Table of maximum zone-centre phonon frequency without LO shift and minimum direct gap for crystals that contain silver

Listed here are 8 crystals that contain silver with their maximum zone-centre phonon frequency without LO shift and minimum direct gap, calculated at the PBEsol level using VASP 6.6.1.

```
crystal    structure  max. phonon at Γ, no LO shift (cm⁻¹)  minimum direct gap (eV)
Li4AgF5         C2/m                                 537.6                      2.8
Ag3IBr2       I4/mmm                                 127.5                      2.4
Ag2SO4          Fddd                                1032.7                      1.4
AgPO3            R3m                                1181.9                      1.3
AgAu3O2         R-3m                                 565.3                      1.1
Ag5BrCl4        C2/m                                 188.2                      0.9
YAgTe2       P-42_1m                                 177.0                      0.8
Ta2CuAgO6        R32                                 868.5                      0.8
```

In this table, the maximum zone-centre phonon frequency without LO shift and the minimum direct gap show no clear relation to each other. Crystals that contain oxygen, of which there are 4, average 912.1 cm⁻¹ in maximum zone-centre phonon frequency without LO shift, while the others average 257.6 cm⁻¹. Of the crystals in the table, AgPO3 has the highest maximum zone-centre phonon frequency without LO shift (1181.9 cm⁻¹) and Ag3IBr2 the lowest (127.5 cm⁻¹).